# Overview of band gap and ionisation energy in films with (11-20) faces

Here you will find 7 films with (11-20) faces together with their band gap and ionisation energy. Every value comes from a vdW-DF calculation run in SIESTA 5.4.2. Structure relaxation was done in an earlier step, using PBE.

| crystal | crystal structure | film | band gap (eV) | ionisation energy (eV) |
|---|---|---|---|---|
| Ga2In3As4P(11-20) | R3m | 8.4 Å | 1.05 | 5.0 |
| Al2PN(11-20) | R3m | 5.2 Å | 0.94 | 5.2 |
| Ga2SbP(11-20) | R3m | 6.2 Å | 0.26 | 4.9 |
| LiTaO3(11-20) | R3c | 7.8 Å | 3.02 | 7.1 |
| AlBN2(11-20) | P3m1 | 5.7 Å | 2.37 | 5.2 |
| PbSbAsO6(11-20) | P312 | 7.8 Å | 2.43 | 7.2 |
| SiC(11-20) | P-6m2 | 7.7 Å | 0.99 | 5.3 |

The highest ionisation energy in this set belongs to PbSbAsO6(11-20) (7.2 eV). The lowest belongs to Ga2SbP(11-20) (4.9 eV). As a rule of thumb for this set, the higher the ionisation energy, the larger the band gap, with some exceptions. One exception is Al2PN(11-20). Its ionisation energy is higher than that of Ga2In3As4P(11-20) (5.2 eV against 5.0 eV), yet its band gap is smaller (0.94 eV against 1.05 eV).